**Computed mean nearest-neighbour distance and surface energy for a set of films with (001) faces that contain oxygen**

For 9 films with (001) faces that contain oxygen, the mean nearest-neighbour distance and surface energy were calculated with rigid-ion Morse using LAMMPS 22 Jul 2025, and the results are collected in the table below.

| crystal | crystal structure | film | mean nearest-neighbour distance (Å) | surface energy (J/m²) |
|---|---|---|---|---|
| TiO2(001) | I4_1/amd | 4.9 Å | 1.92 | 1.30 |
| Mg3Zn2O5(001) | Immm | 15.0 Å | 2.07 | 1.99 |
| GeO2(001) | P4_2/mnm | 8.7 Å | 1.78 | 2.47 |
| ZrGeO4(001) | I4_1/a | 8.0 Å | 1.81 | 1.45 |
| Mg2ZnO3(001) | I4/mmm | 19.0 Å | 2.10 | 1.10 |
| SrMgO2(001) | Pnma | 16.3 Å | 2.13 | 1.13 |
| MnO(001) | rock salt | 8.9 Å | 2.22 | 0.96 |
| BaO(001) | rock salt | 16.8 Å | 2.75 | 0.58 |
| SnO2(001) | Pbcn | 10.5 Å | 1.99 | 2.02 |

At 2.75 Å, the mean nearest-neighbour distance of BaO(001) is the largest in the set. At the other end, GeO2(001) has a mean nearest-neighbour distance of 1.78 Å. The surface energy and the mean nearest-neighbour distance broadly move in opposite directions: crystals with a higher surface energy mostly show a smaller mean nearest-neighbour distance. Mg3Zn2O5(001) and TiO2(001) go against this tendency. Mg3Zn2O5(001) has the higher surface energy (1.99 J/m² against 1.30 J/m²), yet its mean nearest-neighbour distance is larger (2.07 Å against 1.92 Å).